**Band gaps across crystals of space group I4/mmm that contain silicon**

The table lists band gaps for 7 crystals of space group I4/mmm that contain silicon, calculated with HSE06 in VASP. Structural relaxation preceded these calculations and was done with r2SCAN. The mean atomic mass is derived from the formula rather than computed.

| crystal | mean atomic mass (u) | band gap (eV) |
|---|---|---|
| Ca2SiO4 | 25 | 6.15 |
| Si | 28 | 0.80 |
| WSi2 | 80 | 0.00 |
| TaSi2 | 79 | 0.00 |
| Ba2SiO4 | 52 | 4.49 |
| Sr2SiO4 | 38 | 5.79 |
| NbSi2 | 50 | 0.00 |

The band gap and the mean atomic mass largely run against each other: a larger band gap usually comes with a lower mean atomic mass. Ba2SiO4 departs from this. Its band gap is larger than that of Si (4.49 eV against 0.80 eV), yet its mean atomic mass is higher (52 u against 28 u).